## Crystals of space group P3m1 that contain sulfur: calculated density and lattice parameter a

Calculations with rSCAN in GPAW supplied the density and lattice parameter a shown here for 17 crystals of space group P3m1 that contain sulfur. Values of mean atomic mass follow from the formula alone.

```json
[
  {"crystal": "Hg3TeSeS", "density (g/cm³)": 7.648, "a (Å)": 4.4119, "mean atomic mass (u)": 140},
  {"crystal": "HgPbS2", "density (g/cm³)": 6.423, "a (Å)": 4.2167, "mean atomic mass (u)": 118},
  {"crystal": "CdHgS2", "density (g/cm³)": 6.082, "a (Å)": 4.1804, "mean atomic mass (u)": 94},
  {"crystal": "ZnHgS2", "density (g/cm³)": 6.062, "a (Å)": 3.9641, "mean atomic mass (u)": 83},
  {"crystal": "Ni2SeS", "density (g/cm³)": 5.585, "a (Å)": 3.6404, "mean atomic mass (u)": 57},
  {"crystal": "In2CS", "density (g/cm³)": 5.467, "a (Å)": 3.8012, "mean atomic mass (u)": 68},
  {"crystal": "MgSnPbS3", "density (g/cm³)": 5.379, "a (Å)": 3.9925, "mean atomic mass (u)": 74},
  {"crystal": "CdPbS2", "density (g/cm³)": 5.350, "a (Å)": 4.1846, "mean atomic mass (u)": 96},
  {"crystal": "Zn2SeS", "density (g/cm³)": 4.788, "a (Å)": 3.8910, "mean atomic mass (u)": 60},
  {"crystal": "Ga2CS", "density (g/cm³)": 4.682, "a (Å)": 3.4957, "mean atomic mass (u)": 46},
  {"crystal": "CdZnS2", "density (g/cm³)": 4.516, "a (Å)": 3.9551, "mean atomic mass (u)": 60},
  {"crystal": "Mn2SeS", "density (g/cm³)": 3.798, "a (Å)": 4.0974, "mean atomic mass (u)": 55},
  {"crystal": "MgCdS2", "density (g/cm³)": 3.483, "a (Å)": 4.0874, "mean atomic mass (u)": 50},
  {"crystal": "MgZn2S3", "density (g/cm³)": 3.398, "a (Å)": 3.8628, "mean atomic mass (u)": 42},
  {"crystal": "ZnBeS2", "density (g/cm³)": 3.394, "a (Å)": 3.6167, "mean atomic mass (u)": 35},
  {"crystal": "MgZnS2", "density (g/cm³)": 3.038, "a (Å)": 3.9019, "mean atomic mass (u)": 38},
  {"crystal": "Al2CS", "density (g/cm³)": 2.641, "a (Å)": 3.4344, "mean atomic mass (u)": 25}
]
```

As a rule, though not always, the entries with a larger lattice parameter a also show a higher mean atomic mass. MgCdS2 and In2CS run against this tendency: MgCdS2 has the larger lattice parameter a of the two (4.0874 Å against 3.8012 Å), yet its mean atomic mass is lower (50 u against 68 u). Among all entries, Hg3TeSeS shows the largest lattice parameter a (4.4119 Å) and Al2CS the smallest (3.4344 Å). Of the entries, 3 contain carbon. Their mean lattice parameter a is 3.5771 Å, against 4.0002 Å for the remainder.